### Calculated band gaps of crystals of four elements

For 11 crystals of four elements, the table reports band gaps as obtained from calculations with mBJ. These calculations were carried out in VASP. The atomic positions and cell shapes had been optimised with r2SCAN in advance. Mean atomic masses are fixed by the composition. They do not depend on the calculations.

| crystal | mean atomic mass (u) | band gap (eV) |
|---|---|---|
| Y2SiGeO7 (Cm) | 35.50 | 6.81 |
| LuAl4In3O12 (R3) | 40.97 | 4.52 |
| Lu2TaNbO8 (P2) | 62.65 | 4.34 |
| ZrHfSn2O8 (P2_1) | 52.93 | 4.17 |
| K2LiSbCl6 (Fm-3m) | 41.96 | 3.62 |
| LaYAu2O4 (P-6m2) | 85.72 | 3.34 |
| Sr2TiSnO6 (Pmm2) | 43.78 | 3.15 |
| BaSr2Ti3O9 (Cmmm) | 40.01 | 2.75 |
| Tl2SnPbF6 (P4/mmm) | 84.87 | 1.71 |
| ZnHg3SeS3 (Pm) | 105.29 | 1.08 |
| ZnCdSn2As4 (I-4) | 89.36 | 0.51 |

At 6.81 eV, the band gap of Y2SiGeO7 is the largest in the set. At 0.51 eV, that of ZnCdSn2As4 is the smallest. In most cases, a larger band gap goes with a lower mean atomic mass.

One exception concerns Lu2TaNbO8 and BaSr2Ti3O9. Of the two, Lu2TaNbO8 has the larger band gap, at 4.34 eV compared with 2.75 eV. Its mean atomic mass of 62.65 u is nevertheless higher than the 40.01 u found for BaSr2Ti3O9. The 7 crystals that contain oxygen have a mean band gap of 4.15 eV. The remaining crystals average 1.73 eV.